## Mean nearest-neighbour distance and density of crystals of space group Pm

In this section we compare 11 crystals of space group Pm. With r2SCAN in VASP, we calculate their mean nearest-neighbour distance and density, which the table lists. The formula of each crystal fixes its mean atomic mass, so this column is not a result of the calculations.

| crystal | mean atomic mass (u) | mean nearest-neighbour distance (Å) | density (g/cm³) |
|---|---|---|---|
| Ni2Pt2SiGe3 | 94.19 | 2.3791 | 10.72 |
| Al2In2Sb3As | 90.48 | 2.6435 | 4.94 |
| TiTa2CN2 | 74.97 | 2.0890 | 10.96 |
| Zr2PdWSi4 | 73.13 | 2.5520 | 7.62 |
| Zr2HfPdSi4 | 72.46 | 2.5369 | 7.00 |
| HfTiTa2Si8 | 67.74 | 2.5153 | 7.50 |
| ZrHfTiNbSi4 | 65.35 | 2.5318 | 6.73 |
| NbMoSi2Ge2 | 65.05 | 2.5576 | 6.96 |
| K6Au2Si5Ge3 | 61.68 | 2.7756 | 3.45 |
| B2SbAs | 54.58 | 2.1188 | 5.69 |
| Si3Ge3SnC | 54.11 | 2.2067 | 4.53 |

The density ranges from 3.45 g/cm³ for K6Au2Si5Ge3 up to 10.96 g/cm³ for TiTa2CN2. Most crystals follow one pattern here: the higher the density, the higher the mean atomic mass.

The trend breaks for HfTiTa2Si8 and Al2In2Sb3As. Although the density of HfTiTa2Si8 is higher (7.50 g/cm³, compared with 4.94 g/cm³ for Al2In2Sb3As), the mean atomic mass of HfTiTa2Si8 is lower (67.74 u, compared with 90.48 u). The larger volume per atom of Al2In2Sb3As accounts for its lower density. It amounts to 30.4 Å³, compared with 15.0 Å³ for HfTiTa2Si8. Because density is mean atomic mass over volume per atom, this outweighs the heavier atoms of Al2In2Sb3As. The mean density is 8.40 g/cm³ for the 3 crystals that contain titanium, compared with 6.36 g/cm³ for the rest of the table.